**Table of substitution energy and maximum gap near the Fermi level for selenium-doped crystals that contain arsenic**

Calculations with r2SCAN in GPAW gave the substitution energy and maximum gap near the Fermi level of 10 selenium-doped crystals that contain arsenic. These values are collected in the table.

```
crystal,crystal structure,defect,substitution energy (eV),max. gap near the Fermi level (eV)
Ga3Sb2As,I-4m2,"Se-doped, cell of 30 atoms",0.30,0.2
GaB5As6,Cm,"Se-doped, cell of 36 atoms",1.69,0.5
K4Na4AsPCl2,Pm,"Se-doped, cell of 24 atoms",0.61,0.6
AlIn2As3,I-4m2,"Se-doped, cell of 30 atoms",0.47,0.7
Al4SbAs2P,P-42m,"Se-doped, cell of 32 atoms",0.62,0.9
AlGaSbAs,R3m,"Se-doped, cell of 28 atoms",0.02,1.0
B5As2P3,Imm2,"Se-doped, cell of 30 atoms",2.51,1.1
B6AsP5,Cm,"Se-doped, cell of 24 atoms",2.48,1.1
Ca2AsCl,P3m1,"Se-doped, cell of 36 atoms",1.84,2.1
Ca3AsCl3,Pm-3m,"Se-doped, cell of 28 atoms",2.51,2.3
```

In most pairs of crystals, the one with the larger maximum gap near the Fermi level also has the higher substitution energy. Se-doped AlGaSbAs is an exception. Its maximum gap near the Fermi level is larger than that of Se-doped GaB5As6, 1.0 eV against 0.5 eV. Yet its substitution energy is lower, 0.02 eV against 1.69 eV. Averaged over the 3 crystals that contain chlorine, the maximum gap near the Fermi level is 1.7 eV. Averaged over the others, it is 0.8 eV. Defect energies refer to exchange of atoms with the pure elements. The defects are neutral.